Formation energy, density, mean nearest-neighbour distance and band gap of crystals that contain chlorine

Each row holds one of 8 crystals that contain chlorine, with its formation energy, density, mean nearest-neighbour distance and band gap as calculated by PBEsol in Quantum ESPRESSO.

| crystal | formation energy (eV/atom) | density (g/cm³) | mean nearest-neighbour distance (Å) | band gap (eV) |
|---|---|---|---|---|
| Na2GaH4ClO4 (P4/nmm) | -1.5032 | 2.5 | 1.3989 | 4.12 |
| Mn3NCl3 (Pm-3m) | -0.2829 | 4.2 | 2.4117 | 0.00 |
| CuAuICl (Pmm2) | -0.1144 | 6.9 | 2.4644 | 0.00 |
| Li4AsCl (R-3m) | -0.9599 | 2.0 | 2.4970 | 0.33 |
| Ag5Cl4F (I4/mmm) | -0.4796 | 5.7 | 2.5103 | 0.20 |
| CdSn2Cl6 (P-31m) | -1.0261 | 3.8 | 2.6779 | 1.46 |
| K2SnCl6 (Fm-3m) | -1.5268 | 2.8 | 2.6796 | 2.33 |
| Cs3NaCl4 (Pm-3m) | -1.8954 | 3.1 | 3.3583 | 4.07 |

In most cases, a crystal whose band gap is larger has a lower formation energy. Compare Na2GaH4ClO4 with K2SnCl6: Na2GaH4ClO4 has a larger band gap (4.12 eV against 2.33 eV), and still its formation energy is higher (-1.5032 eV/atom against -1.5268 eV/atom).